How crystals of space group Pm-3n differ in lattice parameter a, maximum zone-centre phonon frequency without LO shift and minimum optical phonon frequency

Collected below are 9 crystals of space group Pm-3n and their lattice parameter a, maximum zone-centre phonon frequency without LO shift and minimum optical phonon frequency, each value the result of a PET-OMat-S calculation in UPET.

```
crystal   a (Å)  max. phonon at Γ, no LO shift (cm⁻¹)  min. optical phonon at Γ (cm⁻¹)
AuHg3    5.6994                                134.16                           −33.08
Ta3Au    5.2344                                219.62                            60.37
Nb3Au    5.2431                                234.81                            65.62
V3Au     4.8732                                271.12                            75.87
Ta3Si    5.1299                                248.24                            79.14
V3Al     4.8071                                342.83                            93.92
Zr3Al    5.5382                                238.61                           102.41
OsMo3    4.9866                                272.52                           108.30
AlW3     5.0034                                342.23                           113.38
```

Looking at minimum optical phonon frequency alone, AlW3 leads with 113.38 cm⁻¹, and AuHg3 trails with −33.08 cm⁻¹. Where the maximum zone-centre phonon frequency without LO shift is higher, the minimum optical phonon frequency is mostly higher too. Not every pair fits. With a maximum zone-centre phonon frequency without LO shift of 271.12 cm⁻¹, V3Au is ahead of Zr3Al at 238.61 cm⁻¹, but its minimum optical phonon frequency of 75.87 cm⁻¹ is lower than the 102.41 cm⁻¹ of Zr3Al. Consider V3Au 75.87 cm⁻¹, Nb3Au 65.62 cm⁻¹, Ta3Au 60.37 cm⁻¹. Each step replaces one element by the one below it in the periodic table, and each step lowers the minimum optical phonon frequency. On average, the minimum optical phonon frequency comes to 42.20 cm⁻¹ for the 4 crystals that contain gold, and to 99.43 cm⁻¹ for the rest.

Reading the table requires one convention: a negative phonon frequency represents an imaginary frequency. Such a frequency means this form of the structure is not stable.